**Point defects in crystals that contain oxygen compared by maximum atomic spin moment and maximum gap near the Fermi level**

Calculated values only: maximum atomic spin moment and maximum gap near the Fermi level of 8 point defects in crystals that contain oxygen, obtained with Quantum ESPRESSO at the PBEsol level.

```
crystal    crystal structure                             defect  max. spin moment of an atom (μB)  max. gap near the Fermi level (eV)
GaInO3                   R32                            16.7% N                             0.574                                 0.6
MnO                     R-3m       Mn vacancy, cell of 27 atoms                             3.905                                 0.7
Li2TaNbO6                 R3         Ni-doped, cell of 40 atoms                             1.074                                 1.0
MgMnO3                   R-3         Sn-doped, cell of 40 atoms                             2.344                                 1.5
Si2N2O                Cmc2_1         Sb-doped, cell of 30 atoms                             0.181                                 2.3
ScNbO4                  P2/c  Sc interstitial, cell of 25 atoms                             0.177                                 2.4
LaYO3                   P3m1                             25% Zr                             0.094                                 3.0
La2O3                  P-3m1         Sr-doped, cell of 30 atoms                             0.083                                 3.9
```

Sorting by maximum atomic spin moment puts the crystals roughly, but not strictly, in order of falling maximum gap near the Fermi level. Sn-doped MgMnO3 and GaInO3 with 16.7% N go against this: Sn-doped MgMnO3 has the larger maximum atomic spin moment (2.344 μB against 0.574 μB), yet its maximum gap near the Fermi level is larger, 1.5 eV against 0.6 eV.